Electron affinity, ionisation energy and band gap in films with (110) faces, computed values

The table lists 6 films with (110) faces. For each one it gives the electron affinity, ionisation energy and band gap. All values were calculated with PBEsol in SIESTA 5.4.2. Before these calculations, the structures were relaxed with a different method, HSE06.

| crystal | crystal structure | film | electron affinity (eV) | ionisation energy (eV) | band gap (eV) |
|---|---|---|---|---|---|
| Mg3BN3(110) | P4/mmm | 6.5 Å | 3.137 | 3.8 | 0.696 |
| AlWO4(110) | C2/m | 9.7 Å | 4.321 | 5.3 | 1.004 |
| Cu2SiS3(110) | Cmc2_1 | 5.4 Å | 4.305 | 5.5 | 1.161 |
| HfCu2Se3(110) | C2/m | 3.7 Å | 4.406 | 5.5 | 1.138 |
| ZnCN2(110) | I-42d | 12.4 Å | 2.642 | 6.0 | 3.397 |
| MgZnSe2(110) | I-42d | 4.1 Å | 3.171 | 6.3 | 3.104 |

Compare the ionisation energy and band gap columns. Mostly, where the ionisation energy is higher, the band gap is larger too. Take MgZnSe2(110) and ZnCN2(110). The ionisation energy of MgZnSe2(110) is higher (6.3 eV vs. 6.0 eV), but its band gap is smaller (3.104 eV vs. 3.397 eV). This goes against the trend. Of all crystals in the table, ZnCN2(110) has the largest band gap (3.397 eV). Mg3BN3(110) has the smallest band gap (0.696 eV).